Data set: distance to the site's neighbours and change in volume per atom of point defects in crystals that contain selenium

The table below covers 10 point defects in crystals that contain selenium and gives the distance to the site's neighbours and change in volume per atom of each. rVV10 calculations in the unnamed code supply every value.

```
crystal	crystal structure	defect	mean distance to neighbours (Å)	change in volume (%)
Sb2TeSe2	R3m	Cl-doped, cell of 35 atoms	3.16	1.00
ZrSe3	P2_1/m	8.33% Bi	3.13	-0.15
CdSnTeSe	R3m	Sb-doped, cell of 28 atoms	3.08	0.17
SnSb2Te2Se2	R3m	12.5% Pb	3.01	0.12
Bi3Se4	R-3m	Ge-doped, cell of 28 atoms	3.00	-1.16
GaInSeS	P-6m2	25% Pb	2.93	2.96
InSe	R3m	25% Au	2.63	4.52
Bi5SbTe3Se3	P3m1	6.67% Co	2.62	-2.60
TaSe2	R3m	As-doped, cell of 24 atoms	2.61	-0.38
Co3Cu3Se2S4	P3m1	16.7% Cl	2.30	1.01
```

Knowing the distance to the site's neighbours of a crystal here tells little about its change in volume per atom. At 4.52 %, the change in volume per atom of InSe with 25% Au is the largest in the table. Bi5SbTe3Se3 with 6.67% Co sits at the other end with −2.60 %. The distance to the site's neighbours hardly separates InSe with 25% Au (2.63 Å) from Bi5SbTe3Se3 with 6.67% Co (2.62 Å), yet their changes in volume per atom differ clearly, at 4.52 % and −2.60 %.